For 9 crystals of two elements, the following table gives the maximum atomic spin moment and density of states near the Fermi level. These values come from calculations with LDA, carried out in CP2K. Before these calculations, the crystal structures had been relaxed with a different method, namely PBEsol. The mean atomic mass requires no calculation of the crystal at all, since it follows from the formula.

```
crystal	structure	max. spin moment of an atom (μB)	DOS within 0.2 eV of the Fermi level (states/eV per atom)	mean atomic mass (u)
MnAs	Pnma	1.95	0.570	65
LaCo5	P6/mmm	1.48	1.548	72
Fe2C	Pnnm	1.70	0.795	41
CuF2	rutile	0.00	1.015	34
Fe5Co3	Im-3m	2.75	0.413	57
VGa3	Pm-3n	0.00	0.948	65
MnZn	CsCl type	3.05	0.557	60
Fe4Ni	C2/m	2.60	0.881	56
MnSn	P2_13	2.74	0.626	87
```

Crystals with a higher density of states near the Fermi level tend to have a smaller maximum atomic spin moment, although this is a tendency rather than a strict rule. LaCo5 and VGa3 run against this tendency. LaCo5 has the higher density of states near the Fermi level (1.548 states/eV per atom against 0.948 states/eV per atom), while its maximum atomic spin moment of 1.48 μB is larger than the 0.00 μB of VGa3. Grouping the table in two, the 3 crystals that contain manganese reach a mean maximum atomic spin moment of 2.58 μB, and the other crystals one of 1.42 μB.